# Change in volume per atom, gap between filled and empty levels and distance to the site's neighbours across point defects in crystals that contain hydrogen

Using VASP with PBEsol, we obtained the change in volume per atom, gap between filled and empty levels and distance to the site's neighbours of 8 point defects in crystals that contain hydrogen, listed in the table below.

```
crystal      crystal structure                                                             defect  change in volume (%)  gap between filled and empty levels (eV)  mean distance to neighbours (Å)
RbNaH2O2                    Pm                                         Ag-doped, cell of 36 atoms                  -5.2                                      2.54                           2.1578
Li2H2SeO5                 P2_1                                                               5% N                   1.0                                      0.86                           1.7364
BaGaBH2O3               P6_3/m                                                           16.7% Ge                   3.9                                      0.36                           1.8015
CrH12IN4Cl2               C2/m                                          S-doped, cell of 40 atoms                  -1.2                                      0.09                           2.2166
Mg2OsH6                  Fm-3m                                         Na-doped, cell of 36 atoms                   2.7                                      0.00                           2.3805
LiH                     I4/mmm  Zn-doped, −1% biaxial strain in the (001) plane, cell of 54 atoms                   1.1                                      0.00                           1.8660
LuH3O3                    P6_3                                         Zr-doped, cell of 28 atoms                  -0.8                                      0.00                           2.4644
YH2Cl                   P6/mmm                                                             25% Se                   1.4                                      0.00                           2.6690
```

Crystals that contain oxygen (4 in the table) reach a mean gap between filled and empty levels of 0.94 eV, compared with 0.02 eV for the rest. The gap between filled and empty levels and the distance to the site's neighbours tend to move in opposite directions. Where the gap between filled and empty levels is larger, the distance to the site's neighbours is mostly smaller. Ag-doped RbNaH2O2 and BaGaBH2O3 with 16.7% Ge go against this tendency. Ag-doped RbNaH2O2 has the larger gap between filled and empty levels (2.54 eV against 0.36 eV), yet its distance to the site's neighbours, 2.1578 Å, is larger than that of BaGaBH2O3 with 16.7% Ge, 1.8015 Å.